## Calculated band gaps of crystals with the zinc-blende structure

For 12 crystals with the zinc-blende structure, the band gaps were calculated with LDA (VWN) in FLEUR MaX-R8.1 and are given below. The crystal structures had been relaxed beforehand with PBEsol. The mean atomic mass is not a result of the calculations. It follows from the formula. Measured band gaps are usually larger than those from LDA (VWN).

| crystal | band gap (eV) | mean atomic mass (u) |
|---|---|---|
| AlN | 3.235 | 20 |
| AlAs | 1.369 | 51 |
| AlSb | 1.166 | 74 |
| GdN | 1.009 | 86 |
| CdS | 0.862 | 72 |
| SnC | 0.818 | 65 |
| TiGe | 0.152 | 60 |
| GaSb | 0.000 | 96 |
| InN | 0.000 | 64 |
| TaGe | 0.000 | 127 |
| InAs | 0.000 | 95 |
| GeSn | 0.000 | 96 |

Crystals that contain aluminium, 3 in total, average 1.923 eV in band gap. The remaining crystals average 0.316 eV. Across the table, the band gap largely falls as the mean atomic mass rises. The trend does not hold for AlSb compared with TiGe. With a mean atomic mass of 74 u against 60 u, AlSb still has the larger band gap, 1.166 eV against 0.152 eV. GdN versus InN is a further counterexample: the mean atomic mass is higher for GdN (86 u against 64 u), whereas the band gap is larger for GdN (1.009 eV against 0.000 eV).